Results on densities of states near the Fermi level for crystals that contain niobium

So far, 10 crystals that contain niobium have been calculated with rVV10 in VASP, and their densities of states near the Fermi level are listed in the table. The crystal structures used here had been relaxed beforehand with r2SCAN. Unlike the other columns, the mean atomic mass comes from the formula and not from the calculations.

```
crystal,mean atomic mass (u),DOS within 0.2 eV of the Fermi level (states/eV per atom)
Nb3Ga (Pm-3n),87.11,1.52
HfTa2Nb2C5 (R3m),78.63,0.29
Nb2GeC (P6_3/mmc),67.61,0.36
NbW (Cmme),138.37,0.68
Li2NbBiO6 (P4/m),41.18,0.02
Nb3Sn (Pm-3n),99.36,1.46
Ta3Nb2C5 (C2/m),78.87,0.35
Sr2NbSnO6 (P4/mmm),48.29,0.42
NbWSi2Ge2 (C2/m),79.70,0.26
Nb3In (Pm-3n),98.38,1.59
```

At 1.59 states/eV per atom, the density of states near the Fermi level of Nb3In is the highest in the set, while Li2NbBiO6 comes lowest with 0.02 states/eV per atom. In general, the density of states near the Fermi level is higher where the mean atomic mass is higher, with some exceptions. Against this trend, NbWSi2Ge2 has a higher mean atomic mass than Sr2NbSnO6 (79.70 u and 48.29 u), but its density of states near the Fermi level of 0.26 states/eV per atom is lower than the 0.42 states/eV per atom of Sr2NbSnO6. In the comparison of NbW with Nb3Ga, we found a further exception. Here NbW has the higher mean atomic mass (138.37 u versus 87.11 u for Nb3Ga), and still its density of states near the Fermi level is lower (0.68 states/eV per atom versus 1.52 states/eV per atom). Taking the 3 crystals that contain carbon separately, their mean density of states near the Fermi level is 0.33 states/eV per atom, and that of the others 0.85 states/eV per atom.